**Crystals of space group Pmma: product of resistivity and mean free path, Drude plasma energy and density**

The table below lists the product of resistivity and mean free path, Drude plasma energy and density of 10 crystals of space group Pmma, calculated with PBEsol in the unnamed code.

| crystal | resistivity × mean free path (×10⁻¹⁶ Ω m²) | Drude plasma energy (eV) | density (g/cm³) |
|---|---|---|---|
| TiAl | 11.6 | 3.698 | 3.9 |
| AlCu | 15.0 | 5.807 | 5.8 |
| TiCu | 7.8 | 4.865 | 6.8 |
| TiIn | 13.0 | 3.416 | 7.3 |
| ZnCu | 7.1 | 9.405 | 8.7 |
| AgMo | 8.3 | 5.345 | 10.7 |
| PtSi | 11.1 | 6.101 | 13.0 |
| TiPt | 8.3 | 5.017 | 13.3 |
| NbIr | 6.8 | 6.449 | 15.1 |
| IrMo | 6.7 | 6.975 | 16.5 |

The highest density here is that of IrMo, 16.5 g/cm³, and the lowest is found for TiAl, 3.9 g/cm³. The product of resistivity and mean free path and the density broadly move in opposite directions. A crystal with a larger product of resistivity and mean free path will usually have a lower density, though not always. Compare PtSi with TiCu: PtSi has the larger product of resistivity and mean free path (11.1 ×10⁻¹⁶ Ω m² against 7.8 ×10⁻¹⁶ Ω m²) but the higher density (13.0 g/cm³ against 6.8 g/cm³). Of the crystals in the table, 3 contain copper. Their mean density is 7.1 g/cm³, whereas that of the rest is 11.4 g/cm³.